Calculated values of density of states near the Fermi level, volume per atom and density are given for 13 crystals that contain tantalum. All calculations were carried out in VASP at the r2SCAN+D3(BJ) level.

```
crystal	DOS within 0.2 eV of the Fermi level (states/eV per atom)	volume per atom (Å³)	density (g/cm³)
Ta2MoSe4S2 (P3m1)	0.51	21.3	7.27
TaWSe2S2 (P-6m2)	0.41	19.9	8.14
TaWS4 (P-6m2)	0.39	18.7	7.30
TaWTe2S2 (Cm)	0.56	22.0	8.61
TiTaSnS6 (R3)	0.20	21.2	4.71
HfTaTe2S2 (P2/m)	0.44	24.6	7.62
TaPtTe4 (P2/m)	0.56	27.5	8.93
TaS2 (R-3m)	0.51	19.6	6.94
ZrTaSe4 (P-3m1)	0.41	23.7	6.88
TaSnS4 (P2/m)	0.40	21.9	5.40
TaSnS4 (P3m1)	0.32	21.3	5.56
TaWTe2S2 (P-6m2)	0.56	22.2	8.54
TaBiP2Cl2 (P-6m2)	0.53	21.1	6.87
```

Averaged over the 3 crystals that contain tin, the density of states near the Fermi level is 0.31 states/eV per atom. For the other crystals the average is 0.49 states/eV per atom. In general, a higher density goes with a higher density of states near the Fermi level in this table, although the relation does not hold for every pair. An exception to this tendency is TaWSe2S2: its density is higher than that of TaBiP2Cl2 (8.14 g/cm³ against 6.87 g/cm³), yet its density of states near the Fermi level is lower (0.41 states/eV per atom against 0.53 states/eV per atom). Another exception is given by TaWS4 and ZrTaSe4. Although the density of TaWS4 is higher than that of ZrTaSe4 (7.30 g/cm³ against 6.88 g/cm³), the density of states near the Fermi level of TaWS4 is lower (0.39 states/eV per atom against 0.41 states/eV per atom).